Calculations with PBE, run in GPAW 26.7.0, provide the electron affinity, mean nearest-neighbour distance and minimum direct gap of the 6 films that contain nitrogen listed below.

\begin{tabular}{lrrrrr}
\hline
crystal & crystal structure & film & electron affinity (eV) & mean nearest-neighbour distance (Å) & minimum direct gap (eV) \\
\hline
AlN(10-10) & P6\_3/mmc & 11.5 Å & 2.90 & 1.90 & 1.762 \\
AlB2N3(100) & Imm2 & 5.5 Å & 3.10 & 1.56 & 2.854 \\
ZnSiN2(010) & Pna2\_1 & 9.5 Å & 3.65 & 1.79 & 2.596 \\
HfNF(100) & Pmn2\_1 & 5.0 Å & 3.67 & 2.00 & 2.180 \\
InAlN2(11-20) & P3m1 & 5.0 Å & 4.44 & 1.92 & 0.662 \\
Nb3N5(001) & Cmcm & 5.2 Å & 4.88 & 1.93 & 0.505 \\
\hline
\end{tabular}

A larger minimum direct gap is usually accompanied by a smaller mean nearest-neighbour distance in this table. Not every crystal fits. HfNF(100) has a larger minimum direct gap than InAlN2(11-20) (2.180 eV against 0.662 eV), but a larger mean nearest-neighbour distance (2.00 Å against 1.92 Å). The mean nearest-neighbour distance is largest for HfNF(100), with 2.00 Å, and smallest for AlB2N3(100), with 1.56 Å.